## Surface energy and density of states near the Fermi level for a set of films with (010) faces

Below you will find 6 films with (010) faces, together with their surface energy and density of states near the Fermi level. These numbers were calculated using SIESTA 5.4.2 and revPBE.

```
crystal         crystal structure   film  surface energy (J/m²)  DOS within 0.2 eV of the Fermi level (states/eV per atom)
Y2AlSi2Sn(010)               C2/m  4.2 Å                  0.876                                                      0.481
TiSi(010)                    Cmmm  8.3 Å                  1.133                                                      0.901
TcO2(010)                  P2_1/c  7.1 Å                  1.352                                                      0.623
TiMo(010)                    Cmmm  9.2 Å                  2.162                                                      1.256
Cu2AgSn(010)               P2_1/m  4.5 Å                  0.814                                                      0.578
TiVSi4(010)                  Amm2  3.5 Å                  1.962                                                      1.226
```

The density of states near the Fermi level ranges from 0.481 states/eV per atom for Y2AlSi2Sn(010) up to 1.256 states/eV per atom for TiMo(010). There is a tendency here: the higher the surface energy, the higher the density of states near the Fermi level. It does not hold for every pair. Compare Y2AlSi2Sn(010) with Cu2AgSn(010). Although Y2AlSi2Sn(010) has the higher surface energy of the two (0.876 J/m² and 0.814 J/m²), its density of states near the Fermi level of 0.481 states/eV per atom is lower than the 0.578 states/eV per atom of Cu2AgSn(010). Splitting the table in two is useful here: the 3 crystals that contain titanium average 1.128 states/eV per atom in density of states near the Fermi level, and the others average 0.561 states/eV per atom.